Calculated band gap and formation energy for crystals that contain calcium

The table below lists the band gap and formation energy of 10 crystals that contain calcium, all calculated with r2SCAN+rVV10 in VASP.

| crystal | structure | band gap (eV) | formation energy (eV/atom) |
|---|---|---|---|
| CaAgP | P-62m | 0.0 | −0.87 |
| CaAg2H2Cl2 | P4/mmm | 0.0 | −0.46 |
| CaIn2C2 | P2/m | 0.0 | 0.74 |
| CaAgAs | P-62m | 0.0 | −0.90 |
| CaZnGeAs2 | P-6m2 | 0.0 | −0.48 |
| Ca3GeO | Pm-3m | 0.2 | −1.77 |
| CaZnSn2O4 | P4mm | 1.7 | −1.80 |
| Ca2TiSnO6 | R3 | 3.7 | −3.02 |
| Ca2GeSnF8 | P4mm | 4.1 | −3.24 |
| Cs2CaH2Cl2 | P4/mmm | 4.2 | −1.49 |

On the whole, the band gap goes down as the formation energy goes up: where the formation energy is higher, the band gap tends to be smaller. The tendency does not hold everywhere. Compare Cs2CaH2Cl2 and CaZnSn2O4: the formation energy is −1.49 eV/atom for Cs2CaH2Cl2 and −1.80 eV/atom for CaZnSn2O4, while the band gap is 4.2 eV for Cs2CaH2Cl2 and 1.7 eV for CaZnSn2O4, so the band gap of Cs2CaH2Cl2 is larger. The 3 crystals that contain tin have a mean band gap of 3.2 eV, the others one of 0.6 eV.